For this exercise we took 7 crystals of space group Imm2 and calculated their band gap and heat capacity at 300 K with PBEsol, using Quantum ESPRESSO 7.5. The results are in the table. The column with the mean atomic mass was taken from the formulas, not from the calculations. Band gaps from PBEsol usually fall below the measured values.

| crystal | band gap (eV) | mean atomic mass (u) | isobaric heat capacity at 300 K (J/(K·mol of atoms)) |
|---|---|---|---|
| B3P2N | 0.567 | 18.1 | 13.57 |
| Mg4H5F3 | 4.159 | 13.3 | 15.03 |
| AlB2P3 | 0.271 | 23.6 | 17.34 |
| B3Sb2As | 0.629 | 58.5 | 18.30 |
| Sc3AlN4 | 0.797 | 27.2 | 18.34 |
| Al2BP3 | 0.718 | 26.3 | 19.25 |
| BaSrLi2P2 | 1.050 | 50.1 | 22.92 |

The heat capacity at 300 K was highest for BaSrLi2P2 at 22.92 J/(K·mol of atoms) and lowest for B3P2N at 13.57 J/(K·mol of atoms). Next we compared the heat capacity at 300 K with the mean atomic mass. Crystals with a higher heat capacity at 300 K mostly had a higher mean atomic mass as well, though not in every case. Not all crystals followed this. Compared with B3Sb2As, Al2BP3 had a higher heat capacity at 300 K, 19.25 J/(K·mol of atoms) against 18.30 J/(K·mol of atoms), and still a lower mean atomic mass, 26.3 u against 58.5 u.